**Tin-doped crystals compared by maximum atomic spin moment and substitution energy**

For 6 tin-doped crystals, the table gives the maximum atomic spin moment and substitution energy as calculated with r2SCAN in the unnamed code.

```
crystal,crystal structure,defect,max. spin moment of an atom (μB),substitution energy (eV)
FeGe2,I4/mcm,"Sn-doped, cell of 24 atoms",2.2,0.31
MnO2,rutile,"Sn-doped, cell of 24 atoms",2.4,1.20
Cs2AlAgCl6,Fm-3m,"Sn-doped, cell of 40 atoms",0.2,2.67
VO2,P4_2/mnm,"Sn-doped, cell of 24 atoms",1.2,2.78
CdTe,wurtzite,"Sn-doped, cell of 36 atoms",0.4,2.97
CaAl2O4,P2_1/m,"Sn-doped, cell of 28 atoms",0.2,6.75
```

On the whole, the crystals with the larger maximum atomic spin moment have the lower substitution energy. The tendency fails for Sn-doped CdTe against Sn-doped Cs2AlAgCl6: the maximum atomic spin moment of Sn-doped CdTe is larger (0.4 μB versus 0.2 μB), and still its substitution energy is higher (2.97 eV versus 2.67 eV).

All defects here carry no charge. We compute their energies for atoms exchanged with the pure elements.